## Results for crystals of space group P-6m2: net spin moments per atom

The table below lists the net spin moments per atom of 8 crystals of space group P-6m2, calculated with r2SCAN+rVV10 in VASP 6.6.1. All structures were first relaxed with PBEsol and then used unchanged in the calculations. Note on the mean atomic mass: it follows from the composition and is not an output of the calculations.

| crystal | net moment per atom (μB) | mean atomic mass (u) |
|---|---|---|
| Fe2AsI | 1.328 | 78 |
| Fe2AsBr | 1.358 | 67 |
| HfTiN2 | 0.173 | 64 |
| Fe7Co | 2.453 | 56 |
| Fe7Ni | 2.351 | 56 |
| Fe2AsCl | 1.401 | 56 |
| Co3SiGe | 0.521 | 56 |
| Co3Si2 | 0.483 | 47 |

The net spin moment per atom ranges from 0.173 μB for HfTiN2 to 2.453 μB for Fe7Co. No clear trend links the mean atomic mass to the net spin moment per atom across this set.